Calculated band gap and electron affinity of films with (110) faces

Listed below are the band gap and electron affinity of 12 films with (110) faces, each of them calculated at the PBEsol+D3 level with GPAW. Structural relaxation had been performed earlier with PBEsol, and the resulting crystal structures were used as they were.

```
crystal         crystal structure                    film  band gap (eV)  electron affinity (eV)
Na2ZnGeO4(110)             C222_1                  10.9 Å            2.7                    2.82
SiC(110)              zinc blende         9.2 Å, H-capped            2.0                    3.04
MgSe(110)             zinc blende                  10.5 Å            2.7                    3.62
ZnS(110)              zinc blende                   5.7 Å            2.3                    3.71
InSb(110)                       –  9 Å, Sb at the surface            0.7                    3.87
GaSb(110)             zinc blende                  17.3 Å            0.4                    4.09
In2SbAs(110)                    –  9 Å, As at the surface            0.6                    4.10
GaN(110)              zinc blende                   7.9 Å            1.6                    4.21
ZnSnP2(110)                 I-42d                   4.0 Å            1.1                    4.29
BPC2(110)                       –  11 Å, B at the surface            0.4                    4.69
BAs(110)              zinc blende                   6.8 Å            0.4                    4.70
BP(110)               zinc blende                   6.4 Å            0.5                    5.24
```

Of all the crystals listed, BP(110) shows the largest electron affinity (5.24 eV), while the smallest electron affinity belongs to Na2ZnGeO4(110) (2.82 eV). As a rough tendency, rather than a strict rule, the electron affinity is smaller for those crystals whose band gap is larger. The comparison between ZnSnP2(110) and GaSb(110) does not fit this picture. The band gap of ZnSnP2(110) is 1.1 eV, larger than the 0.4 eV of GaSb(110), but the electron affinity of ZnSnP2(110) is larger, at 4.29 eV compared with 4.09 eV. The mean electron affinity is 4.88 eV among the 3 crystals that contain boron and 3.75 eV among those that do not.